**Results for crystals of space group R3c: band gap, volume per atom and formation energy**

For 7 crystals of space group R3c, the band gap, volume per atom and formation energy come from calculations with r2SCAN in VASP. The table collects them. The mean atomic mass column is not computed. It is fixed by the chemical formula.

```
crystal  band gap (eV)  volume per atom (Å³)  formation energy (eV/atom)  mean atomic mass (u)
ZnGeO3            2.38                  9.53                       -1.73                 37.20
ScAlO3            5.23                  9.77                       -3.58                 23.99
TiFeO3            0.17                 10.30                       -2.56                 30.34
YGaO3             4.58                 11.26                       -2.99                 41.33
HfZnO3            4.25                 11.47                       -2.96                 58.37
Ag3AsO4           0.39                 14.50                       -0.77                 57.82
AlGaS3            2.06                 17.66                       -0.93                 38.58
```

The largest band gap belongs to ScAlO3, at 5.23 eV. The smallest belongs to TiFeO3, at 0.17 eV. The band gap and the formation energy tend to move in opposite directions. A larger band gap usually comes with a lower formation energy. Compare AlGaS3 with TiFeO3. The band gap is 2.06 eV for AlGaS3 and 0.17 eV for TiFeO3. The formation energy is -0.93 eV/atom for AlGaS3 and -2.56 eV/atom for TiFeO3, so it is higher for the crystal with the larger band gap.